This entry gives the calculated mean nearest-neighbour distance and maximum zone-centre phonon frequency without LO shift for 14 crystals that contain carbon, obtained with PET-MAD-S 1.6 in UPET.

| crystal | structure | mean nearest-neighbour distance (Å) | max. phonon at Γ, no LO shift (cm⁻¹) |
|---|---|---|---|
| La3YC | Pm-3m | 2.8869 | 163 |
| ZrHf2AsC | R3m | 2.4558 | 499 |
| GePb5C4 | Imm2 | 2.3584 | 491 |
| Ti4InGeC2 | P-6m2 | 2.3095 | 607 |
| NbC | NiAs type | 2.2569 | 788 |
| V2PC | P4/mmm | 2.2502 | 504 |
| Si4Ge4PbC | Cm | 2.2467 | 710 |
| HfTa4C5 | C2/m | 2.2332 | 629 |
| Ta3NbWC5 | Imm2 | 2.2092 | 608 |
| TaNbWC3 | Imm2 | 2.1963 | 614 |
| V4C | Pm-3m | 2.1400 | 737 |
| Nb2V2CN3 | P3m1 | 2.1248 | 675 |
| WSiC2 | P6_3mc | 1.9146 | 794 |
| TiSi4C5 | I-4m2 | 1.9010 | 891 |

In most pairs of crystals, the one with the larger mean nearest-neighbour distance has the lower maximum zone-centre phonon frequency without LO shift. Against the trend, the maximum zone-centre phonon frequency without LO shift of NbC is higher than that of TaNbWC3, 788 cm⁻¹ against 614 cm⁻¹, although its mean nearest-neighbour distance is larger, 2.2569 Å against 2.1963 Å. At 2.8869 Å, the mean nearest-neighbour distance of La3YC is the largest in the table. The smallest mean nearest-neighbour distance belongs to TiSi4C5, with 1.9010 Å.